The table below gives the distance to the site's neighbours, substitution energy, maximum gap near the Fermi level and change in volume per atom of 7 point defects in crystals that contain tellurium, as calculated with r2SCAN in VASP.

| crystal | crystal structure | defect | mean distance to neighbours (Å) | substitution energy (eV) | max. gap near the Fermi level (eV) | change in volume (%) |
|---|---|---|---|---|---|---|
| Zn4TeSe3 | P-43m | P-doped, cell of 32 atoms | 2.2961 | 1.27 | 1.707 | -2.5 |
| MgZnTe2 | P-4m2 | As-doped, cell of 32 atoms | 2.4928 | 1.80 | 2.000 | -1.5 |
| Rb2TeBr6 | Fm-3m | K-doped, cell of 36 atoms | 3.8169 | 0.23 | 2.135 | -0.4 |
| Ga7Te10 | R32 | Cl-doped, cell of 34 atoms | 2.8623 | -0.05 | 1.025 | -0.1 |
| Mg5Te3Se2 | R-3m | Hg-doped, cell of 30 atoms | 2.9684 | 2.62 | 0.373 | 1.2 |
| Cd3TeSeS | P3m1 | Cl-doped, cell of 36 atoms | 2.8575 | 0.58 | 0.302 | 2.0 |
| AlCuTe2 | I-42d | Pb-doped, cell of 32 atoms | 2.9683 | 1.44 | 0.925 | 2.5 |

The largest change in volume per atom in the table belongs to Pb-doped AlCuTe2 (2.5 %). The smallest is that of P-doped Zn4TeSe3 (-2.5 %). Crystals with a larger maximum gap near the Fermi level tend, on the whole, to have a smaller change in volume per atom. Compare K-doped Rb2TeBr6 and P-doped Zn4TeSe3: the maximum gap near the Fermi level is larger for K-doped Rb2TeBr6 (2.135 eV against 1.707 eV), whereas the change in volume per atom of K-doped Rb2TeBr6 is larger (-0.4 % against -2.5 %). This does not follow the tendency. Each defect is taken to be neutral. In computing its energy, atoms are exchanged with the pure elements.